A table of band gaps for crystals that contain zinc

Here we have calculated the band gaps for 18 crystals that contain zinc, using PBEsol as the method and Quantum ESPRESSO as the program, and collected the results in a table. Before these calculations, the crystal structures had already been relaxed with a different method, LDA. One column needs no calculation at all: the mean atomic mass comes straight from the formula of each crystal.

| crystal | mean atomic mass (u) | band gap (eV) |
|---|---|---|
| MgZnCdHg3Te6 (P1) | 131 | 0.23 |
| ZnAl2Se2S2 (Cmm2) | 49 | 2.06 |
| ZnAu3 (R-3m) | 164 | 0.00 |
| ZnO (P4_2/mnm) | 41 | 0.76 |
| ZnSiN2 (Pna2_1) | 30 | 3.58 |
| ZnCd2Te2S (Imm2) | 96 | 0.65 |
| ZnGa2Se2S2 (Cmm2) | 61 | 1.39 |
| Zn5Al3 (F222) | 51 | 0.00 |
| MgZnO2 (Cmmm) | 30 | 2.05 |
| ZnS (zinc blende) | 49 | 2.21 |
| Cs2Zn3TeN2 (P6/mmm) | 77 | 0.75 |
| Zn2SiGeN4 (Pc) | 36 | 2.83 |
| Sc2ZnSe2S2 (Cmm2) | 54 | 1.73 |
| MgZnO2 (P4/mmm) | 30 | 1.75 |
| Zr2Zn (I4/mmm) | 83 | 0.00 |
| Mg2ZnO3 (P-3m1) | 27 | 3.33 |
| ZnCd2SeS2 (Cm) | 72 | 0.95 |
| ZnCd2Hg3Te6 (Cm) | 138 | 0.00 |

There is a clear inverse trend between the mean atomic mass and the band gap. On the whole, the crystals with a higher mean atomic mass show a smaller band gap. We should not expect the rule to hold for every pair. For Cs2Zn3TeN2 and Zn5Al3, the mean atomic mass values are 77 u and 51 u, so Cs2Zn3TeN2 has the higher one, but the band gap values are 0.75 eV and 0.00 eV, and the band gap of Cs2Zn3TeN2 is larger. Among the crystals listed, 3 contain nitrogen. Their band gap averages 2.39 eV, compared with 1.14 eV for the others.